Calculated bulk modulus and lattice parameter b, crystals of space group Immm that contain nitrogen

Below are 13 crystals of space group Immm that contain nitrogen with their bulk modulus and lattice parameter b. All values are calculated: PBEsol, run in VASP 6.6.1.

```
crystal    bulk modulus (GPa)  b (Å)
Y2AlN3                    180   4.78
YSc2In2N5                 188   4.67
ScIn2N3                   189   4.64
Y2Sc3N5                   192   4.66
Sc3In2N5                  199   4.55
Ga2InN3                   206   4.42
Sc4AlN5                   218   4.44
Al2InN3                   225   4.33
ScTi2N3                   269   4.29
Zr2Hf3N5                  283   4.51
HfTi2N3                   287   4.32
ZrNb2CN2                  291   4.50
HfTi4N5                   292   4.28
```

The bulk modulus is highest for HfTi4N5, with 292 GPa, and lowest for Y2AlN3, with 180 GPa. A higher bulk modulus tends to go with a smaller lattice parameter b, though not in every case. Compare Zr2Hf3N5 and Ga2InN3. The bulk modulus of Zr2Hf3N5 is higher (283 GPa against 206 GPa), but its lattice parameter b, 4.51 Å, is larger than that of Ga2InN3, 4.42 Å.